Listed here are 8 crystals that contain boron with their Debye temperature, elastic constant C13 and mean nearest-neighbour distance. The values come from calculations with GFN1-xTB, run in tblite. The mean atomic mass is not a calculated result. It follows from the chemical formula.

\begin{tabular}{lrrrr}
\hline
crystal & mean atomic mass (u) & elastic Debye temperature (K) & C13 (GPa) & mean nearest-neighbour distance (Å) \\
\hline
B2AsP (P-4m2) & 32 & 786.7 & 89.7 & 2.00 \\
B5SbAs2P2 (I-4m2) & 39 & 683.2 & 89.2 & 2.03 \\
AlB3P4 (P-4m2) & 23 & 753.8 & 78.8 & 2.07 \\
BP (R-3m) & 21 & 945.6 & 67.2 & 1.85 \\
Al5B2As5P2 (R3m) & 42 & 318.6 & 51.5 & 2.25 \\
Al2Ga2BP5 (R3m) & 36 & 441.0 & 44.3 & 2.29 \\
BP (wurtzite) & 21 & 985.2 & 43.3 & 1.98 \\
Ga5BAs6 (P3m1) & 67 & 282.5 & 36.4 & 2.38 \\
\hline
\end{tabular}

BP (wurtzite) shows the highest Debye temperature in the table (985.2 K), while Ga5BAs6 shows the lowest (282.5 K). Crystals with a higher mean atomic mass tend to have a lower Debye temperature. B2AsP runs against this tendency: its mean atomic mass of 32 u is higher than that of AlB3P4 (23 u), yet its Debye temperature, 786.7 K, is higher than the 753.8 K of AlB3P4. Split by whether they contain arsenic, the crystals give mean Debye temperatures of 517.8 K for the 4 that do and 781.4 K for the others.